Below are 12 films that contain oxygen. Their mean nearest-neighbour distance and surface energy were computed at the SevenNet-l3i5 level with SevenNet 0.13.0.

| crystal | crystal structure | film | mean nearest-neighbour distance (Å) | surface energy (J/m²) |
|---|---|---|---|---|
| HfSiO4(110) | I4_1/amd | 9.4 Å | 1.73 | 1.21 |
| Sr2TiSnO6(100) | I4/m | 5.7 Å | 2.03 | 0.83 |
| NaGdO2(001) | I4_1/amd | 10.6 Å | 2.31 | 0.61 |
| Ga2CO(11-20) | R3m | 9.9 Å | 1.94 | 1.14 |
| SiGeO4(110) | C222_1 | 10.2 Å | 1.67 | 1.02 |
| RhO2(001) | rutile | 6.2 Å | 1.88 | 1.58 |
| Zr2CO(110) | P4/mmm | 9.2 Å | 2.27 | 1.16 |
| HfO2(101) | P4_2/nmc | 11.7 Å | 2.06 | 1.07 |
| GeSnO4(001) | P2_1/c | 9.9 Å | 1.90 | 1.11 |
| KScO2(11-20) | R-3m | 4.8 Å | 2.23 | 1.08 |
| SrCa3O4(11-20) | R-3m | 6.9 Å | 2.26 | 1.25 |
| La2MgHfO6(11-20) | R-3 | 5.7 Å | 2.08 | 0.89 |

The surface energy ranges from 0.61 J/m² for NaGdO2(001) to 1.58 J/m² for RhO2(001). So RhO2(001) has the highest value, and NaGdO2(001) has the lowest. Sorting by the surface energy does not put the mean nearest-neighbour distance in any clear order. The two quantities appear unrelated here.